The values of change in volume per atom and distance to the site's neighbours shown here for 8 gold-doped crystals that contain selenium were obtained from calculations with PET-OMAD-S, run in UPET.

```json
[
  {"crystal": "SnPbSe2", "crystal structure": "P1", "defect": "Au-doped, cell of 24 atoms", "change in volume (%)": -2.03, "mean distance to neighbours (Å)": 2.92},
  {"crystal": "ZnCd3SeS3", "crystal structure": "Ima2", "defect": "Au-doped, cell of 32 atoms", "change in volume (%)": 0.72, "mean distance to neighbours (Å)": 2.47},
  {"crystal": "Pb2TeSe", "crystal structure": "Pm", "defect": "Au-doped, cell of 24 atoms", "change in volume (%)": -2.62, "mean distance to neighbours (Å)": 2.93},
  {"crystal": "PdSe", "crystal structure": "P4_2/m", "defect": "Au-doped, cell of 32 atoms", "change in volume (%)": 0.55, "mean distance to neighbours (Å)": 2.48},
  {"crystal": "Mg2Pb4SeS5", "crystal structure": "P3m1", "defect": "Au-doped, cell of 36 atoms", "change in volume (%)": -1.10, "mean distance to neighbours (Å)": 2.88},
  {"crystal": "PdSe2", "crystal structure": "Pa-3", "defect": "Au-doped, cell of 24 atoms", "change in volume (%)": 1.57, "mean distance to neighbours (Å)": 2.67},
  {"crystal": "Mg2HgTe2Se", "crystal structure": "I-4m2", "defect": "Au-doped, cell of 30 atoms", "change in volume (%)": -1.06, "mean distance to neighbours (Å)": 2.70},
  {"crystal": "HgSn2Pb3Se6", "crystal structure": "P-1", "defect": "Au-doped, cell of 36 atoms", "change in volume (%)": -1.23, "mean distance to neighbours (Å)": 2.92}
]
```

Of all the entries, Au-doped Pb2TeSe reaches the largest distance to the site's neighbours and Au-doped ZnCd3SeS3 the smallest, with 2.93 Å and 2.47 Å respectively. In most pairs of crystals, the one with the larger distance to the site's neighbours has the smaller change in volume per atom. The tendency does not hold for Au-doped PdSe2 and Au-doped ZnCd3SeS3. Although the distance to the site's neighbours of Au-doped PdSe2 is larger (2.67 Å compared with 2.47 Å), its change in volume per atom of 1.57 % is larger than the 0.72 % of Au-doped ZnCd3SeS3. Of the crystals in the table, 4 contain lead. Their mean distance to the site's neighbours is 2.91 Å, against 2.58 Å for the others.